### Minimum direct gaps for a set of crystals of four elements

The table below lists the minimum direct gaps of 9 crystals of four elements, calculated with MS2 in GPAW. The structures used here come from an earlier relaxation with PBE, not with the method used for these values. Unlike the other columns, the mean atomic mass was not calculated but taken from the formula.

```
crystal            mean atomic mass (u)  minimum direct gap (eV)
CsLaAl2As2 (Pm)                    79.3                    0.553
Li2TaNbSe6 (R3)                    76.2                    0.998
MgCd2SeS2 (P3m1)                   65.4                    1.388
TlAuSnF6 (P3m1)                    70.4                    1.964
BaSrSO (P4/mmm)                    68.3                    2.075
LaCuNCl (R3m)                      63.0                    2.398
Ba2HfTiO6 (Fm-3m)                  59.7                    2.711
SrHfAl2O6 (R32)                    41.6                    3.883
KTlSnF6 (P3m1)                     52.9                    4.965
```

The smallest minimum direct gap belongs to CsLaAl2As2, at 0.553 eV. The largest belongs to KTlSnF6, at 4.965 eV. As a rule, a higher mean atomic mass goes with a smaller minimum direct gap in this table, with some exceptions. TlAuSnF6 and MgCd2SeS2 go against this. The mean atomic mass of TlAuSnF6 is higher (70.4 u against 65.4 u), but its minimum direct gap is larger than that of MgCd2SeS2 (1.964 eV against 1.388 eV).